**Crystals that contain nitrogen, calculated minimum direct gap and elastic constant C33**

I calculated the minimum direct gap and elastic constant C33 for 6 crystals that contain nitrogen with PBE, using the unnamed plane-wave code, and list the results below.

```
crystal,structure,minimum direct gap (eV),C33 (GPa)
ScAl2In3N6,P31m,1.3,256
Hf2GeN4,I-42d,1.7,258
Al6As3P2N,P31m,0.7,175
Al4P3N,R3m,0.4,206
HfGeN2,R-3m,1.1,329
ZnSiN2,P3m1,0.6,365
```

I see no clear relation between minimum direct gap and elastic constant C33 in this table.